# The formation energy and band gap of crystals of space group R3m

The table below lists the formation energy and band gap of 7 crystals of space group R3m. I calculated all values with PBEsol in Quantum ESPRESSO 7.5.

| crystal | formation energy (eV/atom) | band gap (eV) |
|---|---|---|
| AlGa2In2As5 | -0.26 | 0.0 |
| MgCd4Te2Se3 | -0.58 | 0.3 |
| Zn4HgTe5 | -0.32 | 0.4 |
| Co3NiCu | 0.06 | 0.0 |
| Mg2Zn5Te6S | -0.52 | 0.7 |
| Mg2ZnCd2Te5 | -0.54 | 1.0 |
| Ga2In3As3P2 | -0.24 | 0.0 |

If I separate the 3 crystals that contain zinc from the others, their mean band gap comes to 0.7 eV, compared with 0.1 eV. Crystals with a larger band gap mostly turn out to have a lower formation energy. The rule does not hold for Mg2Zn5Te6S compared with MgCd4Te2Se3. Its band gap is larger (0.7 eV versus 0.3 eV), but its formation energy is higher (-0.52 eV/atom versus -0.58 eV/atom).

A calculation of this kind cannot settle whether every crystal here can be made, and a few of them exist only on paper.